**Films with (100) faces that contain oxygen, mean nearest-neighbour distance and surface energy**

I ran SevenNet-0 calculations in SevenNet on 7 films with (100) faces that contain oxygen to get their mean nearest-neighbour distance and surface energy. The table gives the results.

| crystal | crystal structure | film | mean nearest-neighbour distance (Å) | surface energy (J/m²) |
|---|---|---|---|---|
| MgSiO3(100) | C2/m | 18.8 Å | 1.717 | 0.14 |
| AlGaO3(100) | C2/m | 5.9 Å | 1.825 | 0.40 |
| GeO2(100) | rutile | 11.2 Å | 1.879 | 0.78 |
| RuO2(100) | rutile | 4.5 Å | 1.915 | 1.30 |
| TiIrO4(100) | I-4m2 | 5.8 Å | 1.916 | 0.71 |
| CaLaAlO4(100) | I4mm | 7.5 Å | 2.021 | 1.08 |
| HfO2(100) | P4_2/nmc | 10.7 Å | 2.039 | 0.98 |

The mean nearest-neighbour distance ranges from 1.717 Å for MgSiO3(100) to 2.039 Å for HfO2(100). Where the surface energy is higher, the mean nearest-neighbour distance tends to be larger too, with some exceptions. RuO2(100) does not fit this: its surface energy is higher than that of HfO2(100) (1.30 J/m² against 0.98 J/m²), yet its mean nearest-neighbour distance is smaller (1.915 Å against 2.039 Å).